**Computed values of longitudinal speed of sound, Poisson's ratio, Debye temperature and Young's modulus for crystals of space group Cm**

The table below lists the longitudinal speed of sound, Poisson's ratio, Debye temperature and Young's modulus of 8 crystals of space group Cm, as calculated with SevenNet-l3i5 in SevenNet.

```
crystal     longitudinal speed of sound (km/s)  Poisson's ratio  elastic Debye temperature (K)  Young's modulus (GPa)
Ga2Pd3Sn2                                  3.5            0.413                            170                   44.3
Mg2Zn3CdO6                                 5.9            0.359                            391                   98.8
MgHfO3                                     5.6            0.344                            412                  153.2
GaInBiP                                    3.4            0.324                            190                   48.8
Rb3KTa4O12                                 4.1            0.318                            272                   68.8
Si5Ge6Sn                                   5.2            0.294                            330                   86.4
Mg4Zn3O7                                   7.4            0.284                            625                  204.1
Ga4InSb5                                   3.0            0.247                            183                   40.7
```

As a rule, though not without exceptions, the Young's modulus is higher for those crystals whose Debye temperature is higher. The trend does not hold for Ga4InSb5 and Ga2Pd3Sn2: although Ga4InSb5 has the higher Debye temperature of the two (183 K against 170 K), its Young's modulus of 40.7 GPa is lower than the 44.3 GPa of Ga2Pd3Sn2. Averaged over the 3 crystals that contain magnesium, the Young's modulus comes to 152.0 GPa, against 57.8 GPa for the crystals that do not.